The table lists work function and density of states near the Fermi level for 12 films with (001) faces. All values were calculated with PBE in the unnamed plane-wave code.

| crystal | crystal structure | film | work function (eV) | DOS within 0.2 eV of the Fermi level (states/eV per atom) |
|---|---|---|---|---|
| IrWO4(001) | P2_1/c | 7.8 Å | 5.337 | 0.434 |
| Ni3Pt2(001) | C2/m | 4.2 Å | 4.910 | 1.720 |
| Cu5Au(001) | P2/m | 19.3 Å | 4.767 | 0.286 |
| WMo(001) | – | 9 Å, Mo at the surface | 4.692 | 0.831 |
| HfNi4As2(001) | P4_2/mnm | 5.6 Å | 4.526 | 0.935 |
| NiSi(001) | Pnma | 11.3 Å | 4.463 | 0.405 |
| MnFeGe2(001) | P2_1 | 9.4 Å | 4.432 | 0.652 |
| Zn2InTe3(001) | – | 9 Å, Zn at the surface | 4.389 | 0.337 |
| HfC(001) | rock salt | 13.9 Å | 4.085 | 0.130 |
| Ta2C(001) | Fd-3m | 8.8 Å | 4.007 | 0.679 |
| NbC(001) | – | 11 Å, Nb at the surface | 3.654 | 0.375 |
| NbW2Mo4(001) | – | 10 Å, Nb at the surface | 3.421 | 0.856 |

Sorting the table by the work function does not bring the densities of states near the Fermi level into any clear order. Split the table by whether the crystals contain nickel. The 3 that do have a mean density of states near the Fermi level of 1.020 states/eV per atom. The others have a mean of 0.509 states/eV per atom.